Calculated substitution energy and change in volume per atom for point defects in crystals that contain lithium

The table below lists substitution energy and change in volume per atom for 12 point defects in crystals that contain lithium, all calculated with PBE in SIESTA.

| crystal | crystal structure | defect | substitution energy (eV) | change in volume (%) |
|---|---|---|---|---|
| LiZnN | half-Heusler | Hg-doped, cell of 48 atoms | 4.547 | 4.6 |
| LiZn3SbO6 | R-3c | Cd-doped, cell of 44 atoms | 3.166 | 2.8 |
| Li3ClO | Pm-3m | Se-doped, cell of 40 atoms | 2.982 | 1.1 |
| Li2PtH4 | I4/mmm | Cu-doped, cell of 28 atoms | 2.653 | −3.1 |
| Li6CoCl8 | Fm-3m | Zn-doped, cell of 30 atoms | 2.321 | −0.2 |
| Li3Au | Fm-3m | Ni-doped, cell of 32 atoms | 2.246 | −1.4 |
| Li4FeCuCl8 | C2/m | Zn-doped, cell of 28 atoms | 1.699 | 0.6 |
| Li4Ga2PdPt | R3m | Ge-doped, cell of 32 atoms | 0.061 | −0.1 |
| LiAg | R-3m | In-doped, cell of 32 atoms | −0.097 | 1.7 |
| NaLiCl2O8 | Amm2 | Se-doped, cell of 24 atoms | −0.264 | 4.4 |
| LiO2 | Pnnm | F-doped, cell of 24 atoms | −0.384 | 2.4 |
| Li | R-3m | Au-doped, cell of 48 atoms | −1.500 | −2.5 |

Hg-doped LiZnN comes out on top for change in volume per atom with 4.6 %, while Cu-doped Li2PtH4 sits at the bottom with −3.1 %. There is no obvious pattern connecting change in volume per atom with substitution energy in the table. Crystals that contain oxygen (4 of them) average 2.7 % in change in volume per atom, compared with −0.1 % for the remainder. We treat the defects as neutral and take the pure elements as the source and sink for exchanged atoms.